The table lists the band gaps of 14 crystals that contain nitrogen, calculated with PBEsol+D3(BJ) in SIESTA. All calculations use structures relaxed beforehand with r2SCAN. The calculations do not produce the mean atomic mass. It comes directly from the chemical formula.

```
crystal            mean atomic mass (u)  band gap (eV)
La2AsN (P4/mmm)                    91.7            0.0
AlIn2P2N (P3m1)                    55.4            0.0
Al3GaP2N2 (P3m1)                   30.1            0.0
La4AsN3 (Pm-3m)                    84.1            0.0
AlGaIn6N8 (P3m1)                   56.1            0.4
AlGaIn4N6 (P3)                     53.3            0.5
AlIn2BN4 (Cm)                      40.4            0.7
InAlN2 (P-6m2)                     42.5            0.8
Al2GaInN4 (Cm)                     36.8            1.6
ZnGeN2 (Pna2_1)                    41.5            2.0
Si2SnN4 (P2_1/m)                   33.0            2.3
AlGa5N6 (P31m)                     38.3            2.3
MgGa2SiN4 (I-42m)                  31.0            2.9
AlN (zinc blende)                  20.5            3.2
```

Crystals with a larger band gap mostly have a lower mean atomic mass. Counter to this tendency, the mean atomic mass of ZnGeN2 (41.5 u) is higher than that of Al3GaP2N2 (30.1 u), even though the band gap of ZnGeN2 is larger (2.0 eV vs 0.0 eV).